This table contains 16 crystals of space group P-3m1 that contain oxygen. Their mean nearest-neighbour distance and density were not taken from experiment but calculated with SevenNet-0 in SevenNet 0.13.0. The mean atomic mass listed in the table follows from the formula of each crystal rather than from the computed results.

```
crystal     mean atomic mass (u)  mean nearest-neighbour distance (Å)  density (g/cm³)
HfTa2O6                    70.71                               2.1551           11.055
Dy2O3                      74.60                               2.2854            8.982
ScGaAu2O4                  71.58                               2.0733            8.861
Ba3RuSn2O9                 59.63                               2.2353            6.872
La3Ti2AlO9                 45.56                               2.0785            6.339
Ba3ZrTi2O9                 49.53                               2.1877            5.944
Sr3ZrSn2O9                 49.03                               2.2292            5.731
LaYGa2O6                   46.33                               2.0190            5.661
NaNbO2                     36.97                               2.2070            4.877
Na2GaCoO4                  29.83                               2.1229            4.666
Li2CoNiO4                  24.44                               1.9855            4.619
Na2CoNiO4                  28.45                               2.1186            4.481
Sr2CaO3                    43.89                               2.5278            4.429
K2CoNiO4                   32.48                               2.1901            4.341
KAlMo2O8                   32.16                               1.8945            3.153
ZrTiO4                     33.85                               1.8609            2.000
```

The density ranges from 2.000 g/cm³ for ZrTiO4 to 11.055 g/cm³ for HfTa2O6. Crystals with a higher density tend to have a higher mean atomic mass as well. Against this tendency, the mean atomic mass of Li2CoNiO4 (24.44 u) is lower than that of ZrTiO4 (33.85 u), even though the density of Li2CoNiO4 (4.619 g/cm³) is higher than that of ZrTiO4 (2.000 g/cm³). That ZrTiO4 is less dense than Li2CoNiO4 while having heavier atoms is accounted for by the room each atom occupies, 28.097 Å³ compared with 8.786 Å³. For the series Li2CoNiO4 4.619 g/cm³, Na2CoNiO4 4.481 g/cm³, K2CoNiO4 4.341 g/cm³, where only one element changes down its group, the density is found to decrease monotonically.